Formation energy, lattice parameter a and density for a set of crystals of space group P-6m2 that contain sulfur

This table records the formation energy, lattice parameter a and density calculated for 12 crystals of space group P-6m2 that contain sulfur. GPAW 26.7.0 was used with PBE+D3(BJ) throughout. The column of mean atomic mass was derived from the formulas alone.

\begin{tabular}{lrrrr}
\hline
crystal & mean atomic mass (u) & formation energy (eV/atom) & a (Å) & density (g/cm³) \\
\hline
TiMo3S8 & 49.35 & -1.073 & 3.182 & 4.691 \\
NbMo3S8 & 53.10 & -1.049 & 3.186 & 5.021 \\
TaW2MoS8 & 75.09 & -1.021 & 3.190 & 7.049 \\
VMo3S8 & 49.61 & -1.013 & 3.148 & 4.828 \\
WMo3S8 & 60.68 & -1.005 & 3.149 & 5.827 \\
NbPtMo2S8 & 61.36 & -0.740 & 3.233 & 5.690 \\
VReS4 & 60.90 & -0.728 & 3.135 & 6.246 \\
NbSbS4 & 57.15 & -0.564 & 3.407 & 4.722 \\
VWTe2S2 & 92.35 & -0.559 & 3.264 & 7.640 \\
Ga2TeS & 74.78 & -0.460 & 3.857 & 4.858 \\
WSnSe2S2 & 87.44 & -0.363 & 3.305 & 7.021 \\
ReTeS & 115.29 & -0.078 & 3.296 & 9.601 \\
\hline
\end{tabular}

The formation energy ranged from −1.073 eV/atom for TiMo3S8 to −0.078 eV/atom for ReTeS. Crystals with a higher formation energy mostly had a higher mean atomic mass as well. One counterexample was NbSbS4, whose formation energy of −0.564 eV/atom was higher than that of TaW2MoS8, at −1.021 eV/atom. Its mean atomic mass, 57.15 u, was nevertheless lower than the 75.09 u found for TaW2MoS8. Although NbSbS4 and VWTe2S2 were almost equal in formation energy (−0.564 eV/atom and −0.559 eV/atom), their mean atomic mass was not: 57.15 u for NbSbS4 and 92.35 u for VWTe2S2.